For 6 crystals of three elements, the table gives the minimum direct gap and density as calculated with r2SCAN in the unnamed plane-wave code.

| crystal | structure | minimum direct gap (eV) | density (g/cm³) |
|---|---|---|---|
| BaAgP | P6_3/mmc | 0.79 | 5.84 |
| ZrCoBi | half-Heusler | 1.88 | 10.09 |
| Zr3SiO8 | Pmmm | 1.92 | 5.80 |
| Y2AlN3 | P6_3mc | 2.78 | 4.38 |
| Na2Be2O3 | P2_1/c | 5.17 | 2.98 |
| MgBe3O4 | P3m1 | 5.59 | 2.97 |

The density ranges from 2.97 g/cm³ for MgBe3O4 to 10.09 g/cm³ for ZrCoBi. Crystals with a higher density mostly have a smaller minimum direct gap. An exception: ZrCoBi, with a higher density than BaAgP (10.09 g/cm³ against 5.84 g/cm³), has a minimum direct gap of 1.88 eV, which is larger than the 0.79 eV of BaAgP. Of the crystals in the table, 3 contain oxygen. Their mean density is 3.92 g/cm³, against 6.77 g/cm³ for the remaining ones.